Listed below are 11 films with (001) faces together with their mean nearest-neighbour distance and surface energy. Each value is the result of a MACE-MPA-0 calculation performed in MACE.

| crystal | crystal structure | film | mean nearest-neighbour distance (Å) | surface energy (J/m²) |
|---|---|---|---|---|
| Ni2Cu3(001) | C2/m | 10.6 Å | 2.4432 | 2.3 |
| IrO2(001) | rutile | 6.3 Å | 1.9213 | 2.0 |
| ZrO2(001) | P4_2/mnm | 8.1 Å | 2.0322 | 1.7 |
| NiPdSi2(001) | P2_1/m | 5.9 Å | 2.3140 | 1.5 |
| ZrN(001) | rock salt | 20.5 Å | 2.2682 | 1.4 |
| SiGeO4(001) | P2_1 | 14.3 Å | 1.6538 | 1.4 |
| Al2Cu3(001) | C2/m | 8.6 Å | 2.5056 | 1.4 |
| MnS2(001) | Pa-3 | 11.0 Å | 2.2509 | 0.8 |
| ZnSnO3(001) | C2/m | 12.0 Å | 1.9772 | 0.6 |
| BaNi2As2(001) | C2/m | 7.8 Å | 2.5035 | 0.6 |
| TiO2(001) | P2_1/c | 7.4 Å | 1.8461 | 0.4 |

Of the crystals in the table, Ni2Cu3(001) has the highest surface energy at 2.3 J/m², and TiO2(001) the lowest at 0.4 J/m². The surface energy and the mean nearest-neighbour distance do not appear to be related in any systematic way here.